## Crystals with the rock-salt structure: lattice parameter a and Fermi velocity

We calculated the lattice parameter a and Fermi velocity of 8 crystals with the rock-salt structure. The method was MS-B86bl, and the program was VASP 6.6.1. The mean atomic mass in the table comes from the formula alone. No calculation was needed for it.

| crystal | a (Å) | mean Fermi velocity (×10⁵ m/s) | mean atomic mass (u) |
|---|---|---|---|
| TaC | 4.458 | 10.01 | 96 |
| TiN | 4.250 | 7.37 | 31 |
| GaSe | 5.519 | 9.70 | 74 |
| CdTe | 6.074 | 5.60 | 120 |
| CdSe | 5.715 | 3.56 | 96 |
| InAs | 5.697 | 8.48 | 95 |
| GaTe | 5.843 | 12.06 | 99 |
| GaS | 5.249 | 8.54 | 51 |

- Of all crystals listed, GaTe has the highest Fermi velocity (12.06 ×10⁵ m/s). CdSe has the lowest Fermi velocity (3.56 ×10⁵ m/s).
- No clear trend links the Fermi velocity to the lattice parameter a here.
- The mean Fermi velocity is 10.10 ×10⁵ m/s for the 3 crystals that contain gallium. It is 7.00 ×10⁵ m/s for all other crystals listed.
- The series GaS 8.54 ×10⁵ m/s, GaSe 9.70 ×10⁵ m/s, GaTe 12.06 ×10⁵ m/s differs only in one element, taken from successive rows of one group. Each step down the group raises the Fermi velocity.